**Calculated effective electron mass, lattice parameter a and minimum direct gap for crystals of space group R32 that contain fluorine**

Calculations with PBE, run in VASP, gave the effective electron mass, lattice parameter a and minimum direct gap of 7 crystals of space group R32 that contain fluorine, which are listed in the table.

| crystal | electron mass (mₑ) | a (Å) | minimum direct gap (eV) |
|---|---|---|---|
| KBe2BO3F2 | 0.59 | 4.4585 | 6.044 |
| RbBe2BO3F2 | 0.56 | 4.4748 | 5.947 |
| NaBe2BO3F2 | 0.61 | 4.4282 | 5.645 |
| RbMg2BO3F2 | 0.57 | 4.9444 | 4.811 |
| RbZn2BO3F2 | 0.55 | 4.9864 | 3.863 |
| RbCd2BO3F2 | 0.56 | 5.2457 | 2.979 |
| RbHg2BO3F2 | 0.50 | 5.2517 | 1.704 |

A larger minimum direct gap tended to go with a smaller lattice parameter a in this set. KBe2BO3F2 did not follow this tendency. Its minimum direct gap was larger than that of NaBe2BO3F2 (6.044 eV against 5.645 eV), yet its lattice parameter a was larger, at 4.4585 Å against 4.4282 Å. We compared the 3 crystals that contain beryllium with the rest: their mean lattice parameter a was 4.4538 Å, compared with 5.1071 Å for the others.